## Crystals that contain zirconium: formation energy, Poisson's ratio and minimum optical phonon frequency

Below are 10 crystals that contain zirconium. For each, the table gives formation energy, Poisson's ratio and minimum optical phonon frequency as calculated with MACE-MPA-0 in MACE.

| crystal | structure | formation energy (eV/atom) | Poisson's ratio | min. optical phonon at Γ (cm⁻¹) |
|---|---|---|---|---|
| ZrVN2 | P-6m2 | -1.2631 | 0.2704 | 148 |
| ZrMo2N3 | Cmc2_1 | -0.6924 | 0.3139 | 98 |
| ThZr2O6 | C2/m | -3.6610 | 0.3060 | 93 |
| ZrTaB2 | P4/mmm | -0.5206 | 0.2543 | 138 |
| ZrTi2MoSi4 | C2/m | -0.5514 | 0.3203 | 58 |
| ZrSi2GeO8 | Pm | -2.5967 | 0.2531 | 145 |
| ZrHfC2 | P4/mmm | -0.9466 | 0.2161 | 176 |
| ZrTaPb2O6 | Fm-3m | -2.4034 | 0.3400 | -112 |
| Zr3GeO8 | C2/m | -3.0122 | 0.2979 | 45 |
| Zr3Hf3N4O6 | Cm | -2.7895 | 0.3119 | 91 |

The highest minimum optical phonon frequency is that of ZrHfC2, at 176 cm⁻¹. The lowest minimum optical phonon frequency is that of ZrTaPb2O6, at -112 cm⁻¹. The Poisson's ratio mostly runs against the minimum optical phonon frequency. A higher minimum optical phonon frequency tends to mean a lower Poisson's ratio. Compare ZrMo2N3 with Zr3GeO8. ZrMo2N3 has the higher minimum optical phonon frequency (98 cm⁻¹ against 45 cm⁻¹), but its Poisson's ratio is higher (0.3139 against 0.2979). Crystals that contain oxygen number 5. On average their minimum optical phonon frequency is 52 cm⁻¹. For the remaining crystals it is 124 cm⁻¹.

The phonon frequencies are listed below. A negative entry marks an imaginary frequency, which shows that this form of the structure is not stable.